Results for crystals of two elements: bulk modulus and volume per atom

Calculations with RPBE in GPAW 26.7.0 gave the bulk modulus and volume per atom listed here for 8 crystals of two elements. The mean atomic mass needed no calculation beyond the formula.

\begin{tabular}{lrrrr}
\hline
crystal & structure & mean atomic mass (u) & bulk modulus (GPa) & volume per atom (Å³) \\
\hline
TaC & rock salt & 96.48 & 315.8 & 11.37 \\
ScN & rock salt & 29.48 & 190.8 & 11.68 \\
InN & rock salt & 64.41 & 148.8 & 13.25 \\
AlP & rock salt & 28.98 & 98.8 & 16.62 \\
AlAs & rock salt & 50.95 & 78.3 & 19.06 \\
LaP & rock salt & 84.94 & 68.2 & 28.40 \\
GaAs & rock salt & 72.32 & 67.2 & 20.17 \\
SiSn & zinc blende & 73.40 & 51.9 & 28.59 \\
\hline
\end{tabular}

Where the bulk modulus was higher, the volume per atom was usually smaller. LaP and GaAs went against this. LaP had the higher bulk modulus, 68.2 GPa against 67.2 GPa, but its volume per atom, 28.40 Å³, was larger than the 20.17 Å³ of GaAs. The volume per atom ranged from 11.37 Å³ for TaC to 28.59 Å³ for SiSn.